Computed elastic constant C44 and Debye temperature for crystals of space group P4mm

The table below lists the elastic constant C44 and Debye temperature of 8 crystals of space group P4mm, calculated at the SevenNet-l3i5 level with SevenNet.

```
crystal    C44 (GPa)  elastic Debye temperature (K)
Ti3VCN3        119.9                            807
AlCoNiRe       107.8                            374
BaTaNO2         94.6                            418
NiCu2Ir         84.8                            306
SrTaNO2         82.8                            435
Mg2MnZnO4       76.3                            569
Mg2ZnCdO4       58.4                            439
CaTaNO2         37.5                            363
```

In this set of crystals, knowing the Debye temperature gives little indication of the elastic constant C44. Replacing one element by its heavier group neighbour does not change the Debye temperature in a consistent direction along the series CaTaNO2 363 K, SrTaNO2 435 K, BaTaNO2 418 K.